Crystals of space group Fmm2, calculated density, volume per atom and formation energy

The table below lists the density, volume per atom and formation energy of 14 crystals of space group Fmm2, calculated with PBEsol in GPAW 26.7.0. No calculation was needed for the mean atomic mass, which followed from the formula.

<table>
<tr><th>crystal</th><th>density (g/cm³)</th><th>mean atomic mass (u)</th><th>volume per atom (Å³)</th><th>formation energy (eV/atom)</th></tr>
<tr><td>W2MoSi4Ge2</td><td>9.579</td><td>80.1</td><td>13.89</td><td>−0.343</td></tr>
<tr><td>Na3As2PBr2</td><td>2.992</td><td>51.2</td><td>28.42</td><td>−0.616</td></tr>
<tr><td>W3Si5Ge</td><td>10.322</td><td>85.0</td><td>13.67</td><td>−0.360</td></tr>
<tr><td>Ga3InSb2As2</td><td>5.517</td><td>89.7</td><td>26.99</td><td>−0.171</td></tr>
<tr><td>Na3As2PCl2</td><td>2.827</td><td>40.1</td><td>23.55</td><td>−0.700</td></tr>
<tr><td>Ga2Au2Te3Se</td><td>8.827</td><td>124.4</td><td>23.40</td><td>0.029</td></tr>
<tr><td>GaIn3Sb2As2</td><td>5.652</td><td>100.9</td><td>29.65</td><td>−0.138</td></tr>
<tr><td>TiTa3Zn2Si2</td><td>10.702</td><td>97.2</td><td>15.08</td><td>−0.227</td></tr>
<tr><td>Na3As2PI2</td><td>3.281</td><td>62.9</td><td>31.86</td><td>−0.509</td></tr>
<tr><td>Mg3ZnSe2S2</td><td>3.201</td><td>45.0</td><td>23.37</td><td>−1.159</td></tr>
<tr><td>Cs2Cu2Br3Cl3</td><td>4.459</td><td>73.9</td><td>27.52</td><td>−1.157</td></tr>
<tr><td>Si3Ge</td><td>2.967</td><td>39.2</td><td>21.95</td><td>0.119</td></tr>
<tr><td>Na3SbAs2Br2</td><td>4.027</td><td>62.5</td><td>25.79</td><td>−0.604</td></tr>
<tr><td>AlGa3As2P2</td><td>4.272</td><td>56.0</td><td>21.77</td><td>−0.377</td></tr>
</table>

The highest density in the table belonged to TiTa3Zn2Si2, at 10.702 g/cm³, and the lowest to Na3As2PCl2, at 2.827 g/cm³. A higher mean atomic mass mostly went together with a higher density.

GaIn3Sb2As2 and W3Si5Ge went against this trend. GaIn3Sb2As2 had the higher mean atomic mass of the two (100.9 u against 85.0 u), yet its density was lower: 5.652 g/cm³ against 10.322 g/cm³. Although GaIn3Sb2As2 had heavier atoms than W3Si5Ge, it was less dense. The volume per atom explained this: 29.65 Å³ for GaIn3Sb2As2 and 13.67 Å³ for W3Si5Ge. As density is mean atomic mass over volume per atom, the volume difference was the reason. The tendency also failed for Ga3InSb2As2 compared with W2MoSi4Ge2. The mean atomic mass was higher for Ga3InSb2As2, at 89.7 u against 80.1 u for W2MoSi4Ge2, and yet the density of Ga3InSb2As2, at 5.517 g/cm³, was lower than the 9.579 g/cm³ of W2MoSi4Ge2. Volumes per atom were 26.99 Å³ for Ga3InSb2As2 and 13.89 Å³ for W2MoSi4Ge2. Because density is mean atomic mass divided by volume per atom, this extra room made Ga3InSb2As2 the less dense crystal despite its heavier atoms. A mean density of 8.393 g/cm³ was found for the 4 crystals that contain silicon, compared with 4.505 g/cm³ for the remainder. Down the series Na3As2PCl2 2.827 g/cm³, Na3As2PBr2 2.992 g/cm³, Na3As2PI2 3.281 g/cm³, only one element changed, and the density went up with each step.